### Change in volume per atom and maximum gap near the Fermi level of point defects in crystals that contain oxygen

The table that follows gathers 12 point defects in crystals that contain oxygen together with their change in volume per atom and maximum gap near the Fermi level. The values are not measured but calculated, with SCAN as implemented in VASP.

| crystal | crystal structure | defect | change in volume (%) | max. gap near the Fermi level (eV) |
|---|---|---|---|---|
| CaCO3 | R-3c | 25% Al | 4.08 | 4.33 |
| MgCO3 | R-3c | N-doped, cell of 30 atoms | 0.96 | 3.04 |
| TiO2 | P4_2/mnm | Hf-doped, cell of 24 atoms | 2.26 | 2.25 |
| Al4CO4 | Cmc2_1 | 12.5% S | 5.32 | 2.25 |
| Ba3Hf2SnO9 | P4/mmm | 11.1% N | 1.35 | 2.23 |
| SiGe2SnO8 | Imm2 | 25% B | 0.53 | 2.01 |
| SnSiO4 | Cmmm | 12.5% N | 1.84 | 1.81 |
| WO3 | P4/nmm | 25% Ti | -0.13 | 1.62 |
| In2CdO4 | spinel | Ga-doped, cell of 28 atoms | -1.73 | 1.25 |
| BaSnO3 | cubic perovskite | 16.7% S | 12.52 | 0.75 |
| KLaTi2O6 | P4/mmm | 8.33% N | 1.26 | 0.71 |
| InGaZnO4 | R3m | 25% N | 1.82 | 0.29 |

The largest change in volume per atom in the table belongs to BaSnO3 with 16.7% S and the smallest to Ga-doped In2CdO4. Between maximum gap near the Fermi level and change in volume per atom the table shows no evident connection.